Crystals of four elements: minimum direct gap and formation energy

The table below lists minimum direct gap and formation energy for 14 crystals of four elements. All values are calculated, using PBE+D3(BJ) in VASP.

| crystal | structure | minimum direct gap (eV) | formation energy (eV/atom) |
|---|---|---|---|
| BiSb3Te3Se3 | Pm | 0.179 | −0.2427 |
| Ag2Bi2SO3 | Imm2 | 0.464 | −0.5907 |
| Zn2GeP2Cl2 | C2 | 0.479 | −0.2941 |
| Si3Ge3As2P4 | Cm | 0.542 | −0.0512 |
| LiAgAu2Br8 | P-1 | 0.583 | −0.6172 |
| SiSn3Se6S2 | P-3m1 | 0.733 | −0.3698 |
| Al8Te2Se3S3 | P3m1 | 1.141 | −0.6119 |
| As4Se3SI4 | Pm | 1.172 | −0.3243 |
| TiPbI3Cl3 | P3 | 1.200 | −1.2399 |
| NaNbSb2O6 | P4mm | 1.248 | −1.7305 |
| Ga2Te2ICl | P2/m | 1.504 | −0.6318 |
| YTaBr7Cl | P1 | 1.544 | −1.5236 |
| Li2Be2SeC | P4mm | 1.852 | −0.3576 |
| LuAgH2F2 | R3m | 2.726 | −1.5757 |

Minimum direct gap and formation energy tend to go opposite ways. Where the minimum direct gap is larger, the formation energy is usually lower. LiAgAu2Br8 and Li2Be2SeC are a counterexample. With 1.852 eV against 0.583 eV, Li2Be2SeC has the larger minimum direct gap. But its formation energy is higher: −0.3576 eV/atom, against −0.6172 eV/atom for LiAgAu2Br8.

Another case is As4Se3SI4 against Ag2Bi2SO3. With 1.172 eV against 0.464 eV, As4Se3SI4 has the larger minimum direct gap. Even so, its formation energy is higher: −0.3243 eV/atom for As4Se3SI4 and −0.5907 eV/atom for Ag2Bi2SO3. The minimum direct gap ranges from 0.179 eV for BiSb3Te3Se3 to 2.726 eV for LuAgH2F2.